## Calculated band gaps of crystals of three elements

Band gaps of 14 crystals of three elements, from HSE03 calculations in VASP. The structures used here were not relaxed with the same method. They had been relaxed with r2SCAN first. Do not count the mean atomic mass among the results. You can work it out from the formula.

| crystal | mean atomic mass (u) | band gap (eV) |
|---|---|---|
| HgCdTe2 (P4/mmm) | 142 | 0.000 |
| HgCdSe2 (P4/mmm) | 118 | 0.000 |
| BaTiTe3 (P6_3/mmc) | 114 | 0.000 |
| CsLaSe2 (R-3m) | 107 | 2.745 |
| PtSnS4 (P2/m) | 74 | 0.336 |
| Mg5Te3Se2 (C2/m) | 66 | 1.392 |
| B2SbAs (P-4m2) | 55 | 1.266 |
| BiVO4 (I4_1/a) | 54 | 3.003 |
| YScN2 (C2/m) | 40 | 0.826 |
| LiZnP (half-Heusler) | 34 | 1.730 |
| NbAlO4 (P-4m2) | 31 | 3.264 |
| VCrO3 (R3c) | 30 | 2.267 |
| K2TiF6 (P-3m1) | 27 | 6.706 |
| Al3BN4 (Cm) | 18 | 5.076 |

A rough rule holds in this set. A larger band gap tends to come with a lower mean atomic mass. Treat it as a tendency only. The trend does not hold for every pair. Compare CsLaSe2 with YScN2. The band gap of CsLaSe2 is 2.745 eV, that of YScN2 is 0.826 eV. But the mean atomic mass of CsLaSe2 is higher, at 107 u against 40 u. Split the table in two. The 3 crystals that contain tellurium have a mean band gap of 0.464 eV. The others have a mean of 2.474 eV.